# Defect formation energy and outward shift of the neighbours computed for a set of point defects in crystals that contain bismuth

We report the defect formation energy and outward shift of the neighbours of 7 point defects in crystals that contain bismuth. All values were computed with r2SCAN+D3(BJ)-ATM in the unnamed code.

```
crystal      crystal structure                                     defect  defect formation energy (eV)  mean outward shift of neighbours (Å)
YBiTeO2                   I4mm               Bi vacancy, cell of 24 atoms                          3.27                                 0.224
LiRuBi2O6               P2_1/c               Li vacancy, cell of 39 atoms                          3.95                                 0.083
Zn2BiSbO6                  R-3        Zn-on-Sb antisite, cell of 40 atoms                          4.00                                 0.079
Mg2BiSb3O12               Cmm2  O vacancy (site 2 of 6), cell of 35 atoms                          4.08                                 0.019
SrAgBiSe3               P2_1/m               Bi vacancy, cell of 23 atoms                          3.51                                −0.001
TaBiS4                      Cm               Ta vacancy, cell of 35 atoms                          4.95                                −0.086
YPdBi             half-Heusler         Y-on-Bi antisite, cell of 24 atoms                          2.99                                −0.087
```

At 4.95 eV, the Ta vacancy in TaBiS4 shows the highest defect formation energy of the set. The Y-on-Bi antisite in YPdBi shows the lowest, with 2.99 eV. In this set, the defect formation energy does not follow the outward shift of the neighbours in any clear way. The Ta vacancy in TaBiS4 and the Y-on-Bi antisite in YPdBi have nearly the same outward shift of the neighbours, at −0.086 Å and −0.087 Å. Their defect formation energies differ clearly, at 4.95 eV and 2.99 eV. We consider neutral defects only. Their energies assume exchange of atoms with the pure elements.